## Tabulated layer spacing and energy above the bulk of sheets that contain selenium

Calculations with CHGNet 0.3.0+D3(BJ), carried out in the chgnet package, provide the layer spacing and energy above the bulk of the 13 sheets that contain selenium listed below.

| crystal | form | layer spacing (Å) | energy above the bulk (J/m²) |
|---|---|---|---|
| Hg3AsSe4I | 2 layers | 5.1323 | 0.370 |
| GeSeS | 4 layers | 5.9108 | 0.421 |
| HfSeS | 3 layers | 5.9784 | 0.462 |
| SnSe2 | 2 layers | 5.9982 | 0.404 |
| HfSe2 | 3 layers | 6.1122 | 0.460 |
| WSeS | 3 layers | 6.2082 | 0.563 |
| MoSe2 | 2 layers | 6.3540 | 0.545 |
| Al2SeS | 2 layers | 7.8605 | 0.600 |
| GaInSe2 | 2 layers | 8.2196 | 0.387 |
| InSe | 2 layers | 8.4393 | 0.379 |
| BiSbSe3 | 2 layers | 9.1607 | 0.472 |
| YGaSe3 | 2 layers | 9.7789 | 0.315 |
| MgIn2Se4 | 2 layers | 13.4979 | 0.362 |

The values of energy above the bulk do not follow those of layer spacing in any recognizable pattern here. At 0.600 J/m², the energy above the bulk of Al2SeS is the highest in this set. That of YGaSe3, at 0.315 J/m², is the lowest.